Listed below are the lattice parameter a and effective electron mass of 12 crystals of space group Fm-3m that contain oxygen, as calculated with PBEsol in VASP.

<table>
<tr><th>crystal</th><th>a (Å)</th><th>electron mass (mₑ)</th></tr>
<tr><td>BaSn2PbO6</td><td>8.2106</td><td>0.20</td></tr>
<tr><td>Sr2ZrTiO6</td><td>8.0240</td><td>0.57</td></tr>
<tr><td>CsLiTa2O6</td><td>8.0437</td><td>0.39</td></tr>
<tr><td>ScPb2BiO6</td><td>8.2559</td><td>0.41</td></tr>
<tr><td>RbLiTa2O6</td><td>7.9645</td><td>0.39</td></tr>
<tr><td>NaSr2ClO6</td><td>7.7279</td><td>0.55</td></tr>
<tr><td>YScAl2O6</td><td>7.2907</td><td>0.63</td></tr>
<tr><td>LuTaGe2O6</td><td>8.1319</td><td>0.28</td></tr>
<tr><td>Sr2TaAlO6</td><td>7.7780</td><td>0.76</td></tr>
<tr><td>BaCaTi2O6</td><td>7.8394</td><td>0.54</td></tr>
<tr><td>LuYAl2O6</td><td>7.3154</td><td>0.44</td></tr>
<tr><td>Sr2MgSO6</td><td>7.5116</td><td>0.42</td></tr>
</table>

Looking at the lattice parameter a column, the values range from 7.2907 Å for YScAl2O6 up to 8.2559 Å for ScPb2BiO6. Crystals with a larger lattice parameter a mostly have a smaller effective electron mass. An exception: Sr2ZrTiO6 has a lattice parameter a of 8.0240 Å and Sr2MgSO6 one of 7.5116 Å, so the lattice parameter a of Sr2ZrTiO6 is larger. Even so, the effective electron mass of Sr2ZrTiO6 (0.57 mₑ) is larger than that of Sr2MgSO6 (0.42 mₑ). Among the entries, 3 crystals contain aluminium. Their lattice parameter a averages 7.4614 Å, and that of the other crystals 7.9677 Å.